### Calculated density and lattice parameter a for crystals with the zinc-blende structure

For 9 crystals with the zinc-blende structure, the density and lattice parameter a were calculated with PBEsol in ABINIT and are given in the table. Unlike the other values, the mean atomic mass is obtained from the formula alone.

```
crystal  density (g/cm³)  mean atomic mass (u)   a (Å)
SnTe                 4.6                123.16  7.0872
CdTe                 5.8                120.00  6.4965
HgSe                 8.1                139.78  6.1324
TiAs                 4.4                 61.39  5.6887
BiO                  8.9                112.49  5.5196
ZnS                  4.2                 48.72  5.3552
MnS                  4.9                 43.50  4.9142
HfN                 11.1                 96.25  4.8662
CoO                  5.9                 37.47  4.3974
```

SnTe has the largest lattice parameter a of the table, 7.0872 Å, and CoO the smallest, 4.3974 Å. Where the mean atomic mass is higher, the lattice parameter a is usually larger too. An exception is HfN: its mean atomic mass is higher than that of ZnS (96.25 u against 48.72 u), yet its lattice parameter a is smaller (4.8662 Å against 5.3552 Å).